### Computed values of density, volume per atom and formation energy for crystals that contain tungsten

Calculations with LAK in VASP 6.6.1 were carried out for 12 crystals that contain tungsten, and the resulting density, volume per atom and formation energy are tabulated below.

```
crystal           density (g/cm³)  volume per atom (Å³)  formation energy (eV/atom)
HfWN2 (P-6m2)                14.5                 11.15                       −0.94
VW2N3 (R32)                  13.0                  9.83                       −0.56
Co2WMo (Cmmm)                12.4                 13.32                        0.36
WMo3 (Fm-3m)                 12.0                 16.38                       −0.01
W2Si3Ge (Amm2)               10.4                 13.94                       −0.08
HfW2MoSi5 (Cm)                9.8                 14.79                       −0.14
WPbO4 (I4_1/a)                8.2                 15.37                       −2.26
WMoPb2O8 (I-4)                7.4                 15.31                       −2.23
K2WSnO6 (Fm-3m)               6.2                 12.81                       −2.27
ZrTiWSi6 (P2)                 6.2                 14.74                       −0.31
Ca2WTeO8 (I-4)                5.4                 13.37                       −2.50
Na4WMoO8 (F-43m)              4.5                 13.23                       −2.41
```

On the whole, a higher formation energy is accompanied by a higher density, though some exceptions occur. If W2Si3Ge is compared with HfWN2, the tendency is seen to be reversed. The formation energy of W2Si3Ge (−0.08 eV/atom) is higher than that of HfWN2 (−0.94 eV/atom), whereas its density (10.4 g/cm³) is lower than that of HfWN2 (14.5 g/cm³).